## Comparison of minimum direct gap, ionisation energy, mean nearest-neighbour distance and electron affinity across films that contain selenium

Each row gives the calculated minimum direct gap, ionisation energy, mean nearest-neighbour distance and electron affinity for one of 14 films that contain selenium. The calculations used LDA, run in SIESTA.

| crystal | crystal structure | film | minimum direct gap (eV) | ionisation energy (eV) | mean nearest-neighbour distance (Å) | electron affinity (eV) |
|---|---|---|---|---|---|---|
| Zn2TeSe(11-20) | R3m | 4.1 Å | 2.651 | 5.81 | 2.44 | 3.16 |
| SrSe(110) | rock salt | 6.6 Å | 1.031 | 3.46 | 3.03 | 2.43 |
| Pb2SeS(100) | P4/nmm | 4.3 Å | 1.734 | 4.94 | 2.77 | 3.39 |
| ZnHg2Te2Se(100) | Imm2 | 8.8 Å | 0.911 | 5.33 | 2.61 | 4.42 |
| Zn3TeSe2(10-10) | – | 10 Å, Te at the surface | 1.213 | 5.21 | 2.46 | 4.00 |
| MgZnSeS(11-20) | P3m1 | 4.0 Å | 3.349 | 6.49 | 2.32 | 3.17 |
| InCuSe2(110) | I-42d | 8.2 Å | 0.727 | 5.33 | 2.41 | 4.60 |
| ZnSe(11-20) | wurtzite | 6.0 Å | 2.579 | 6.06 | 2.40 | 3.48 |
| CdHgSeS(11-20) | P3m1 | 8.5 Å | 1.434 | 5.87 | 2.51 | 4.43 |
| HgSe(110) | zinc blende | 8.7 Å | 0.822 | 5.48 | 2.59 | 4.66 |
| Zn2SeS(11-20) | R3m | 4.0 Å | 3.033 | 6.06 | 2.28 | 3.02 |
| GaCuSe2(110) | I-42d | 4.0 Å | 2.029 | 5.73 | 2.35 | 3.75 |
| Y3P3Se2O10(100) | – | 10 Å, Se at the surface | 1.726 | 4.59 | 1.74 | 2.86 |
| MgZnSe2(10-10) | P6_3mc | 10.8 Å | 1.794 | 5.85 | 2.43 | 4.06 |

- Crystals with a larger minimum direct gap tend to have a higher ionisation energy as well.
- An exception is Y3P3Se2O10(100). With a larger minimum direct gap than HgSe(110) (1.726 eV and 0.822 eV), it has the lower ionisation energy (4.59 eV and 5.48 eV).
- SrSe(110) and InCuSe2(110) form a further exception. Although SrSe(110) has a larger minimum direct gap (1.031 eV, compared with 0.727 eV for InCuSe2(110)), its ionisation energy is lower: 3.46 eV, compared with 5.33 eV.
- The 3 crystals that contain mercury have a mean minimum direct gap of 1.056 eV, against 1.988 eV for the others.